Niobium-doped crystals that contain oxygen and their calculated gap between filled and empty levels and substitution energy

The following table reports the gap between filled and empty levels and substitution energy of 16 niobium-doped crystals that contain oxygen. All values were computed at the r2SCAN level with the unnamed plane-wave code.

```
crystal    crystal structure                      defect  gap between filled and empty levels (eV)  substitution energy (eV)
GeO2                  rutile  Nb-doped, cell of 24 atoms                                      0.14                     -2.09
HfGeO4                I4_1/a  Nb-doped, cell of 24 atoms                                      1.37                      3.57
Si3GeO8                 Cmmm  Nb-doped, cell of 48 atoms                                      1.35                     -1.10
LaVO4                 P2_1/c  Nb-doped, cell of 24 atoms                                      3.91                     -0.18
Zr3HfO8                I-42m  Nb-doped, cell of 48 atoms                                      0.41                      3.33
ScV2AgO7                  C2  Nb-doped, cell of 33 atoms                                      2.15                     -0.68
LiTaO3                   R3c  Nb-doped, cell of 40 atoms                                      0.60                      3.45
PbO2                    Pa-3  Nb-doped, cell of 48 atoms                                      0.00                     -7.08
Ba4Ta2O9              P6_3/m  Nb-doped, cell of 30 atoms                                      4.38                      0.64
MnSnO3                   R-3  Nb-doped, cell of 40 atoms                                      0.00                     -2.21
Ba2TiSnO6              Fm-3m  Nb-doped, cell of 40 atoms                                      0.00                      2.15
W3MoO12                   P4  Nb-doped, cell of 32 atoms                                      0.00                      0.45
Na2MoO4               spinel  Nb-doped, cell of 56 atoms                                      0.00                      1.09
ZrTiO4                  C2/m  Nb-doped, cell of 36 atoms                                      0.03                      2.02
TiO2                    I4/m  Nb-doped, cell of 36 atoms                                      0.00                      1.21
La2Ti2O7              Cmc2_1  Nb-doped, cell of 44 atoms                                      0.00                      1.94
```

The gap between filled and empty levels and the substitution energy appear to be unrelated in this table. The gap between filled and empty levels of Nb-doped HfGeO4 (1.37 eV) is close to that of Nb-doped Si3GeO8 (1.35 eV), whereas the substitution energy is clearly different, 3.57 eV against -1.10 eV. The defects considered are in the neutral charge state. Their energies are given for atoms exchanged with the pure elements.